Here are 7 crystals that contain zinc. The columns show Poisson's ratio and elastic constant C12. These are calculated values. The method is PET-OMAD-S, and the program is UPET.

| crystal | structure | Poisson's ratio | C12 (GPa) |
|---|---|---|---|
| ZnAl2Se4 | spinel | 0.2829 | 58 |
| Zn2BeSeS2 | P3m1 | 0.2947 | 50 |
| CdZnS2 | P3m1 | 0.3422 | 51 |
| MgZnCu2 | Heusler | 0.3512 | 88 |
| ZnPtSn2 | P-3m1 | 0.3707 | 72 |
| ZnO | zinc blende | 0.3764 | 130 |
| Zn3CdO4 | P3m1 | 0.3886 | 106 |

There is a trend here. Where the elastic constant C12 is higher, the Poisson's ratio is mostly higher as well. ZnAl2Se4 and Zn2BeSeS2 break this trend. ZnAl2Se4 has the higher elastic constant C12 of the two, 58 GPa against 50 GPa. Yet its Poisson's ratio is lower: 0.2829 against 0.2947. Zn3CdO4 has the highest Poisson's ratio in the table, at 0.3886. ZnAl2Se4 has the lowest, at 0.2829.